Crystals of space group R3m: band gap and density

The table holds calculated band gap and density. It covers 6 crystals of space group R3m. The method is HSE06+D3(BJ), and the program is the unnamed code.

| crystal | band gap (eV) | density (g/cm³) |
|---|---|---|
| TeCO | 3.61 | 3.249 |
| GaSe | 1.70 | 5.241 |
| GaS | 2.17 | 4.061 |
| CSO | 6.06 | 1.540 |
| SeCO | 5.10 | 2.544 |
| NbO2 | 0.00 | 5.867 |

In this table, band gap and density put the crystals in opposite orders without exception. The 3 crystals that contain carbon have a mean density of 2.444 g/cm³. The others have a mean of 5.056 g/cm³. The density ranges from 1.540 g/cm³ for CSO to 5.867 g/cm³ for NbO2.